### Survey of effective electron mass and band gap in crystals of space group P1

This table brings together the effective electron mass and band gap of 9 crystals of space group P1. The numbers come from calculations with PBEsol in VASP.

```
crystal,electron mass (mₑ),band gap (eV)
AlGa4InAs3P3,0.08,0.9
MgZnCd2TeSe3,0.10,1.0
Ga3InS6,0.22,1.8
MgZnIn2Si2N6,0.25,1.8
Li6Sb2Se3S3,0.62,1.8
AlGa7C2O8,0.29,2.9
Si3GeN4O2,0.50,4.2
HfSiCO6,1.96,4.7
NaLi7HfO6,0.60,4.8
```

The effective electron mass spans from 0.08 mₑ for AlGa4InAs3P3 up to 1.96 mₑ for HfSiCO6. Sorting the table by band gap shows that the effective electron mass mostly increases along with it, in the sense that a larger band gap tends to go with a larger effective electron mass. Not every crystal fits, though. AlGa7C2O8 has a band gap of 2.9 eV against 1.8 eV for Li6Sb2Se3S3, but its effective electron mass, at 0.29 mₑ, is smaller than the 0.62 mₑ of Li6Sb2Se3S3. Of all the crystals, 3 contain silicon. Their mean effective electron mass is 0.90 mₑ, against 0.32 mₑ for the remaining ones.

PBEsol tends to underestimate band gaps compared with measurement.